# Crystals that contain sulfur compared by band gap, effective electron mass and formation energy

Below are 7 crystals that contain sulfur with their band gap, effective electron mass and formation energy. The values come from TM calculations in VASP.

```
crystal	band gap (eV)	electron mass (mₑ)	formation energy (eV/atom)
SrAs2S6 (P-31m)	0.4	0.46	-0.42
Ga2CuPS2 (I-4m2)	0.6	0.16	-0.48
Al4SeC2S (I-4)	1.5	0.31	-0.50
In2Se2S (Cm)	0.4	0.13	-0.54
Al2Se2S (Cm)	1.4	0.38	-0.90
LiInS2 (I-42d)	2.4	0.31	-1.01
LiInS2 (R-3m)	1.9	0.47	-1.03
```

The highest formation energy belongs to SrAs2S6 (-0.42 eV/atom) and the lowest to LiInS2 (R-3m) (-1.03 eV/atom). On the whole, the band gap is smaller where the formation energy is higher. The tendency does not hold for Ga2CuPS2 and In2Se2S. Although Ga2CuPS2 has the higher formation energy of the two (-0.48 eV/atom, -0.54 eV/atom), its band gap of 0.6 eV is larger than the 0.4 eV of In2Se2S. The 3 crystals that contain indium have a mean formation energy of -0.86 eV/atom. The others average -0.57 eV/atom.